## Ionisation energy and band gap for a set of films that contain oxygen

This data set holds 12 films that contain oxygen with their ionisation energy and band gap, all calculated with TPSS using VASP 6.6.1. The crystal structures had been relaxed with PBEsol before these calculations.

| crystal | crystal structure | film | ionisation energy (eV) | band gap (eV) |
|---|---|---|---|---|
| AlGaO3(11-20) | R3m | 7.7 Å | 6.7 | 2.3 |
| Y2HfGeO7(010) | Cm | 4.6 Å | 4.9 | 3.4 |
| Na2O(111) | – | 13 Å, Na at the surface | 3.0 | 1.8 |
| InGaZnO4(11-20) | R3m | 6.6 Å | 6.3 | 1.8 |
| MgO(110) | – | 12 Å, Mg at the surface | 4.6 | 2.3 |
| HfTiO4(100) | Pmn2_1 | 7.8 Å | 7.4 | 4.0 |
| ZrHfO4(110) | I4_1/a | 3.6 Å | 6.1 | 3.8 |
| AlCoO3(0001) | R-3 | 17.1 Å | 6.2 | 1.0 |
| Hf3Se2O4(101) | – | 9 Å, Se at the surface | 5.9 | 1.4 |
| SiO2(0001) | P3_221 | 5.5 Å | 8.3 | 3.7 |
| SnSiO4(100) | Pmn2_1 | 7.4 Å | 6.5 | 0.8 |
| BaSrZr2O6(100) | I-42m | 11.6 Å | 5.8 | 3.7 |

In this set, the band gap did not follow the ionisation energy in any clear way. At the two ends of the range of ionisation energy stood SiO2(0001) with 8.3 eV and Na2O(111) with 3.0 eV. Although Hf3Se2O4(101) and BaSrZr2O6(100) were close in ionisation energy, at 5.9 eV and 5.8 eV, their band gaps of 1.4 eV and 3.7 eV were clearly apart.